## Table of electron affinity and band gap for films that contain oxygen

Here you find 12 films that contain oxygen with their electron affinity and band gap, each calculated with PBE+D3 in GPAW. The structures come from an earlier relaxation with PBEsol, not with the method used here.

\begin{tabular}{lrrrr}
\hline
crystal & crystal structure & film & electron affinity (eV) & band gap (eV) \\
\hline
Al3Cu2AgO6(100) & C2/m & 6.5 Å & 5.194 & 0.22 \\
Sn3PbO8(100) & Cmmm & 10.2 Å & 6.628 & 0.46 \\
AgIO4(100) & I-42m & 10.4 Å & 6.034 & 0.55 \\
CdO(110) & zinc blende & 5.4 Å & 4.734 & 0.79 \\
GaInO3(0001) & R-3 & 14.1 Å & 4.526 & 1.74 \\
Mg2ZnCdO4(11-20) & P3m1 & 6.6 Å & 4.005 & 1.76 \\
CeO2(111) & fluorite & 6.2 Å & 4.305 & 1.90 \\
BiAsO4(001) & I4\_1/a & 5.8 Å & 4.221 & 2.61 \\
Cd2H2BrClO2(11-20) & P3m1 & 9.2 Å & 4.031 & 2.70 \\
SiO2(0001) & P3\_221 & 9.1 Å & 4.553 & 3.79 \\
Lu2O3(0001) & P-3m1 & 16.9 Å & 2.499 & 3.85 \\
BeO(001) & P4\_2/mnm & 12.1 Å & 1.476 & 5.49 \\
\hline
\end{tabular}

The band gap and the electron affinity mostly move in opposite directions: where the band gap is larger, the electron affinity is usually smaller. SiO2(0001) and Mg2ZnCdO4(11-20) go against the tendency. The band gap of SiO2(0001) is larger (3.79 eV, compared with 1.76 eV), and still its electron affinity is larger: 4.553 eV compared with 4.005 eV. The band gap is largest for BeO(001), at 5.49 eV, and smallest for Al3Cu2AgO6(100), at 0.22 eV.